Films with (11-20) faces that contain sulfur: electron affinity, mean nearest-neighbour distance and minimum direct gap

Here we consider 9 films with (11-20) faces that contain sulfur and report their electron affinity, mean nearest-neighbour distance and minimum direct gap, which were calculated at the r2SCAN level with the unnamed plane-wave code.

```
crystal             crystal structure                     film  electron affinity (eV)  mean nearest-neighbour distance (Å)  minimum direct gap (eV)
ZnAlPS(11-20)                     R3m                   17.2 Å                     3.8                                 2.31                      2.5
MgZn4S5(11-20)                    R3m                    7.8 Å                     3.2                                 2.29                      3.2
NaBiS2(11-20)                    R-3m                    4.0 Å                     2.4                                 2.57                      2.9
LiCuS(11-20)                 P6_3/mmc                    9.7 Å                     3.1                                 2.29                      2.7
Zn2SeS(11-20)                    P3m1                    7.8 Å                     3.3                                 2.32                      2.9
Al2CS(11-20)                      R3m                    8.7 Å                     3.8                                 2.00                      1.1
Ca2SF2(11-20)                       –  10 Å, Ca at the surface                     1.2                                 2.38                      3.6
ZnBe3Te2S2(11-20)                 R3m                    9.6 Å                     3.4                                 2.22                      2.7
Cd3Hg2Se2S3(11-20)                R3m                    4.3 Å                     4.0                                 2.49                      1.9
```

Crystals with a larger minimum direct gap tend to have a smaller electron affinity. An example of an exception is provided by Zn2SeS(11-20) and LiCuS(11-20). The minimum direct gap is larger for Zn2SeS(11-20) (2.9 eV) than for LiCuS(11-20) (2.7 eV), but the electron affinity is larger for Zn2SeS(11-20), at 3.3 eV against 3.1 eV. Among these crystals, Cd3Hg2Se2S3(11-20) has the largest electron affinity, at 4.0 eV, while Ca2SF2(11-20) has the smallest, at 1.2 eV.